Calculations with PBE in SIESTA give the maximum atomic spin moments of the 9 crystals that contain silicon listed in the table below. The mean atomic mass needs no calculation of this kind, since the formula determines it.

| crystal | structure | mean atomic mass (u) | max. spin moment of an atom (μB) |
|---|---|---|---|
| NbIr2MoSi2 | Pmc2_1 | 104.9 | 0.0 |
| VCo2MoSi2 | P-4m2 | 53.5 | 0.0 |
| TaNbIr4Mo2Si4 | Pm | 112.2 | 0.0 |
| V4Ni4Si3Sn | P-43m | 53.5 | 1.2 |
| V4Ni4Si3Pb | P-43m | 60.8 | 1.3 |
| LaMnSi | P4/nmm | 74.0 | 2.1 |
| SrMnSi2 | I4/mmm | 49.7 | 2.3 |
| Ti6CrSiC4 | P-6m2 | 34.6 | 2.7 |
| MnCoSi | Pnma | 47.3 | 2.9 |

It is useful to split the table. The 3 crystals that contain molybdenum average 0.0 μB in maximum atomic spin moment, while the others average 2.1 μB. As a broad tendency, the crystals with the larger maximum atomic spin moment are those with the lower mean atomic mass, but the tendency admits exceptions. Exceptions exist, and LaMnSi and VCo2MoSi2 provide one. Although LaMnSi has the larger maximum atomic spin moment of the two, 2.1 μB against 0.0 μB, its mean atomic mass of 74.0 u is higher than that of VCo2MoSi2, 53.5 u.

A word of caution is in order: the calculations do not establish that each of these crystals can be made, and some of them exist only on paper.